The table lists 6 crystals of space group P6/mmm that contain zinc with their lattice parameter a and band gap, calculated with PBE+D3(BJ) in VASP.

\begin{tabular}{lrr}
\hline
crystal & a (Å) & band gap (eV) \\
\hline
Cs2Zn3TeN2 & 6.3671 & 0.5 \\
Cs2Zn3SN2 & 6.2646 & 0.4 \\
Cs2Zn3N2O & 6.2237 & 0.0 \\
Cs2Zn3SeN2 & 6.2977 & 0.4 \\
LiZn2 & 4.3269 & 0.0 \\
NaZn2 & 4.6327 & 0.0 \\
\hline
\end{tabular}

The lattice parameter a ranges from 4.3269 Å for LiZn2 to 6.3671 Å for Cs2Zn3TeN2. Crystals with a larger lattice parameter a mostly have a larger band gap as well.